Each row is one of 12 silver-doped crystals. The columns give the substitution energy, distance to the site's neighbours and change in volume per atom. These are calculated values (PBEsol, VASP 6.6.1).

| crystal | crystal structure | defect | substitution energy (eV) | mean distance to neighbours (Å) | change in volume (%) |
|---|---|---|---|---|---|
| Ba6Ni5O15 | R32 | Ag-doped, cell of 26 atoms | 3.4 | 2.1437 | 3.6 |
| Mg5Au | R32 | Ag-doped, cell of 24 atoms | 0.8 | 3.0528 | 0.8 |
| MgNi | CsCl type | Ag-doped, cell of 32 atoms | 0.0 | 2.6924 | 2.0 |
| Al2CdSe4 | I-4 | Ag-doped, cell of 35 atoms | 1.7 | 2.5795 | -0.5 |
| Zn7Mo | Fm-3m | Ag-doped, cell of 32 atoms | -0.2 | 2.7322 | 0.4 |
| Li2PtH4 | I4/mmm | Ag-doped, cell of 28 atoms | 2.8 | 1.6896 | -0.1 |
| Al4CuRu | I422 | Ag-doped, cell of 24 atoms | 1.7 | 2.6288 | 1.0 |
| Ir | fcc | Ag-doped, cell of 27 atoms | 1.7 | 2.7473 | 0.5 |
| PtRu | R-3m | Ag-doped, +1% biaxial strain in the (0001) plane, cell of 32 atoms | 0.3 | 2.7875 | 0.3 |
| Al2Cu | CdI2 type | Ag-doped, cell of 27 atoms | 0.2 | 2.7513 | 1.5 |
| TlCu2Te2 | I4/mmm | Ag-doped, cell of 25 atoms | 0.2 | 2.7831 | 1.3 |
| LiMg7 | P-6m2 | Ag-doped, cell of 24 atoms | -0.3 | 3.0556 | -2.5 |

Ag-doped LiMg7 has the largest distance to the site's neighbours in the table, with 3.0556 Å. Ag-doped Li2PtH4 has the smallest distance to the site's neighbours, with 1.6896 Å. As a rule, a larger distance to the site's neighbours comes with a lower substitution energy. There may be exceptions.

Not all crystals follow it. Ag-doped Mg5Au has a larger distance to the site's neighbours than Ag-doped Zn7Mo, 3.0528 Å versus 2.7322 Å. Its substitution energy, however, is higher: 0.8 eV versus -0.2 eV. Likewise, Ag-doped PtRu does not follow the trend when set against Ag-doped MgNi. Its distance to the site's neighbours is larger (2.7875 Å versus 2.6924 Å). But its substitution energy is higher (0.3 eV versus 0.0 eV). The mean distance to the site's neighbours is 2.9336 Å for the 3 crystals that contain magnesium. It is 2.5381 Å for the remaining crystals. For Ag-doped Ir and Ag-doped Al2Cu, the distance to the site's neighbours is close: 2.7473 Å versus 2.7513 Å. The substitution energy is not close: 1.7 eV versus 0.2 eV. Each defect is neutral. Its energy counts atoms that are exchanged with the pure elements.